All entries are calculated values: the longitudinal speed of sound, transverse speed of sound and density of 10 crystals that contain chlorine, computed with PBEsol using CP2K 2026.2.

| crystal | longitudinal speed of sound (km/s) | transverse speed of sound (km/s) | density (g/cm³) |
|---|---|---|---|
| CuCl (zinc blende) | 4.1 | 1.21 | 4.43 |
| K4I3Cl (Pm-3m) | 2.8 | 1.53 | 2.89 |
| Rb3AgCl4 (Pm-3m) | 3.2 | 1.69 | 3.33 |
| RbClO3 (R3m) | 3.1 | 1.87 | 3.14 |
| KHCl2 (I4/mcm) | 3.7 | 2.13 | 1.98 |
| SrCl2 (fluorite) | 4.3 | 2.16 | 3.12 |
| SnSbClO2 (Cmcm) | 4.1 | 2.17 | 5.55 |
| CaCl2 (fluorite) | 5.0 | 2.39 | 2.49 |
| LaClO (P4/nmm) | 4.9 | 2.66 | 5.48 |
| Mg3PCl3 (Pm-3m) | 6.5 | 3.87 | 2.48 |

- SnSbClO2 and KHCl2 mark the two ends of the density range, at 5.55 g/cm³ and 1.98 g/cm³ respectively.
- Transverse speed of sound and density do not appear to be related in any clear way here.
- For the crystals that contain oxygen, 3 in number, the density averages 4.72 g/cm³. The others average 2.96 g/cm³.